## Computed density of states near the Fermi level and formation energy for crystals that contain gold

We calculated the density of states near the Fermi level and formation energy of 12 crystals that contain gold with PBE, using VASP, and collected the results in the table.

```
crystal     structure  DOS within 0.2 eV of the Fermi level (states/eV per atom)  formation energy (eV/atom)
Cu3Au7             C2                                                      0.316                        0.01
Ag2AuSn          Pmm2                                                      0.274                       -0.06
LaMgAlAu        F-43m                                                      0.438                       -0.49
InAuO            Cmme                                                      0.068                       -0.32
Au2Bi        P6_3/mmc                                                      0.377                        0.10
NaCdAu2Ge2       Imm2                                                      0.268                       -0.17
In4Au          I4/mmm                                                      0.411                       -0.06
Cu2AuSn          Ama2                                                      0.283                       -0.01
Ag3Au            R-3m                                                      0.268                       -0.02
Tl2Au          I4/mcm                                                      0.398                       -0.03
InAu        rock salt                                                      0.350                       -0.18
RbAu5          P6/mmm                                                      0.229                       -0.20
```

The formation energy does not follow the density of states near the Fermi level in any clear way here. Start with the extremes: the density of states near the Fermi level is highest for LaMgAlAu, at 0.438 states/eV per atom, and lowest for InAuO, at 0.068 states/eV per atom.